For 10 crystals of space group Pmn2_1 we computed the band gaps at the PBEsol level in GPAW 26.7.0. The results are given in the following table. Before these calculations, all structures were relaxed with r2SCAN. The mean atomic mass needs no calculation of this kind, since the formula fixes it. Calculations of this kind do not show whether all of these crystals can be made, and some of them exist only on paper.

| crystal | mean atomic mass (u) | band gap (eV) |
|---|---|---|
| Li2ZnSiS4 | 29.4 | 2.796 |
| InHO2 | 37.0 | 1.898 |
| ZnCu2SiS4 | 43.6 | 1.262 |
| ZnAg2SiS4 | 54.7 | 1.225 |
| AgGaS2 | 60.4 | 0.000 |
| Si2Ge3Sn | 65.5 | 0.290 |
| PdPtSi2 | 89.4 | 0.000 |
| Mg2ZnCdHg2Te6 | 116.1 | 0.567 |
| Pt2SiGe | 122.7 | 0.000 |
| InCoAuBi | 144.9 | 0.000 |

As a rule of thumb for this table, the higher the mean atomic mass, the smaller the band gap, although the trend is not strict. For Mg2ZnCdHg2Te6 against AgGaS2 it works the other way: the higher mean atomic mass belongs to Mg2ZnCdHg2Te6 (116.1 u against 60.4 u), but the band gap of Mg2ZnCdHg2Te6 is larger (0.567 eV against 0.000 eV). The mean band gap is 1.462 eV for the group of 4 crystals that contain zinc, against 0.365 eV outside that group.